Here are 9 crystals of space group P6/mmm, each with its Debye temperature, elastic constant C33 and basal-plane thermal expansion coefficient at 300 K as calculated with PET-OMAD-S in UPET.

| crystal | elastic Debye temperature (K) | C33 (GPa) | basal-plane thermal expansion coefficient at 300 K (×10⁻⁶/K) |
|---|---|---|---|
| VB2 | 1111.30 | 461.86 | 4 |
| MgB2 | 1045.11 | 305.43 | 5 |
| InNi | 303.63 | 215.45 | 7 |
| Ti | 426.66 | 197.41 | 7 |
| AlB2 | 932.58 | 394.02 | 8 |
| YB2 | 745.63 | 312.58 | 8 |
| YZn5 | 347.40 | 167.40 | 22 |
| SrZn5 | 291.83 | 126.65 | 26 |
| CaZn5 | 332.89 | 148.82 | 31 |

Ordering the crystals by rising basal-plane thermal expansion coefficient at 300 K puts them roughly in order of falling elastic constant C33. Compare AlB2 and MgB2. The basal-plane thermal expansion coefficient at 300 K is 8 ×10⁻⁶/K for AlB2 and 5 ×10⁻⁶/K for MgB2, so AlB2 has the larger basal-plane thermal expansion coefficient at 300 K. Still, its elastic constant C33 of 394.02 GPa is higher than the 305.43 GPa of MgB2. In the table, 3 crystals contain zinc. Their mean basal-plane thermal expansion coefficient at 300 K is 26 ×10⁻⁶/K, compared with 6 ×10⁻⁶/K for the rest. The basal-plane thermal expansion coefficient at 300 K is largest for CaZn5 (31 ×10⁻⁶/K) and smallest for VB2 (4 ×10⁻⁶/K).